For 11 crystals of two elements, the shear modulus, mean nearest-neighbour distance, elastic constant C12 and longitudinal speed of sound were calculated with PBEsol using VASP 6.6.1, and the results are collected in the table below.

```
crystal               shear modulus (GPa)  mean nearest-neighbour distance (Å)  C12 (GPa)  longitudinal speed of sound (km/s)
Na2Te (antifluorite)                11.56                               3.1338         13                               3.434
GaAu3 (Cu3Au type)                  11.88                               2.8707        141                               3.157
GaBi (wurtzite)                     21.55                               2.7357         31                               3.113
GeSb (rock salt)                    36.52                               2.8670         18                               4.162
YAu2 (I4/mmm)                       42.76                               2.9742        100                               3.606
Ti3N2 (R-3m)                        97.26                               2.0686         86                               8.119
Ti3Ru2 (I4/mmm)                    103.62                               2.6244         99                               6.529
CoNi3 (Cu3Au type)                 110.49                               2.4491        183                               6.322
WMo2 (I4/mmm)                      136.70                               2.7185        188                               5.965
CrB3 (R-3m)                        177.12                               1.8254        163                              10.553
MoN2 (P6_3/mmc)                    219.51                               1.6109        189                               9.370
```

There is a broad tendency for a higher shear modulus to go with a higher elastic constant C12. The tendency does not hold for Ti3N2 and GaAu3. The shear modulus is 97.26 GPa for Ti3N2 and 11.88 GPa for GaAu3, while the elastic constant C12 is 86 GPa and 141 GPa respectively, so the elastic constant C12 of Ti3N2 is lower. The highest elastic constant C12 in the table belongs to MoN2, at 189 GPa, and the lowest to Na2Te, at 13 GPa.